The following 10 crystals that contain caesium were calculated with HSE06, using VASP. For each crystal the table shows the band gap and maximum atomic spin moment. The crystal structures had been relaxed with r2SCAN before these calculations.

| crystal | structure | band gap (eV) | max. spin moment of an atom (μB) |
|---|---|---|---|
| Cs2CoF6 | Fm-3m | 2.14 | 0.99 |
| Cs2TiPCl | P-6m2 | 0.00 | 1.31 |
| CsRbNi2Cl6 | P-6m2 | 4.08 | 1.65 |
| CsNiCl3 | P6_3/mmc | 4.12 | 1.65 |
| Cs2ScCoBr6 | P-3m1 | 2.01 | 1.95 |
| Cs3CoBr5 | I4/mcm | 4.13 | 2.62 |
| CsFeBr4 | P4/mmm | 1.73 | 3.92 |
| CsMnBi | P4/nmm | 1.12 | 4.43 |
| Cs2MnTe2 | Ibam | 2.67 | 4.49 |
| Cs3MnBr5 | I4/mcm | 4.92 | 4.49 |

For this set of crystals, the maximum atomic spin moment does not follow the band gap in any obvious way. The 3 crystals that contain manganese have a mean maximum atomic spin moment of 4.47 μB, compared with 2.01 μB for the others.